# The minimum direct gap, density and mean nearest-neighbour distance of crystals of space group R3m

For 13 crystals of space group R3m, the minimum direct gap, density and mean nearest-neighbour distance come from calculations with PBE in VASP 6.6.1. The table collects them.

```
crystal      minimum direct gap (eV)  density (g/cm³)  mean nearest-neighbour distance (Å)
Zn7Te5Se2                      0.529            5.345                               2.5916
Mg2Cd3Te4Se                    0.605            4.747                               2.7717
Al3InAs4                       0.772            4.120                               2.4984
YSc3GaN5                       1.252            5.113                               2.2619
Cs2PtI3Cl3                     1.264            4.348                               2.8132
Zn7SeS6                        1.460            4.186                               2.3636
AlGa3P4                        1.668            3.584                               2.3825
MgHfZn3O6                      1.736            6.102                               2.0229
ZnAlGaO4                       1.778            5.013                               1.9476
CaBi2O4                        2.151            6.975                               2.3174
ZnAl2O4                        2.589            4.316                               1.9138
NaNO3                          2.590            2.187                               1.5197
PbZrO3                         3.104            7.638                               2.1245
```

The largest minimum direct gap belongs to PbZrO3, at 3.104 eV. The smallest belongs to Zn7Te5Se2, at 0.529 eV. As a tendency, the mean nearest-neighbour distance is smaller in crystals whose minimum direct gap is larger. Compare AlGa3P4 with YSc3GaN5. The minimum direct gap is 1.668 eV for AlGa3P4 and 1.252 eV for YSc3GaN5. The mean nearest-neighbour distance is 2.3825 Å for AlGa3P4 and 2.2619 Å for YSc3GaN5, so it is larger for the crystal with the larger minimum direct gap. The minimum direct gap of YSc3GaN5 is 1.252 eV, close to the 1.264 eV of Cs2PtI3Cl3. The mean nearest-neighbour distance, however, is 2.2619 Å for YSc3GaN5 and 2.8132 Å for Cs2PtI3Cl3. Measured volumes are usually slightly smaller than those from PBE. So the calculated densities are slightly too low.